Formation energy, volume per atom and maximum atomic spin moment for a set of crystals that contain yttrium

Here are the formation energy, volume per atom and maximum atomic spin moment I calculated for 8 crystals that contain yttrium, using PBE as implemented in VASP. Unlike the other columns, the mean atomic mass was not calculated but simply taken from the formula.

```
crystal   structure  mean atomic mass (u)  formation energy (eV/atom)  volume per atom (Å³)  max. spin moment of an atom (μB)
YMnSb          Pnma                    89                      −0.537                  22.1                              3.26
NaYMn2O6      P-6m2                    32                      −1.975                  11.4                              2.68
YCr4Fe8      I4/mmm                    57                      −0.002                  12.4                              1.75
Y2Co3Ge5       C2/c                    72                      −0.588                  16.4                              0.51
Y5CoSb3    P6_3/mcm                    97                      −0.815                  25.6                              0.33
Y2FeC4         Ibam                    40                      −0.309                  13.0                              0.00
Y5GaNi5        Cmcm                    73                      −0.493                  19.5                              0.00
YNiP       P6_3/mmc                    60                      −1.245                  16.9                              0.00
```

In this set of crystals, knowing the volume per atom tells you little about the maximum atomic spin moment.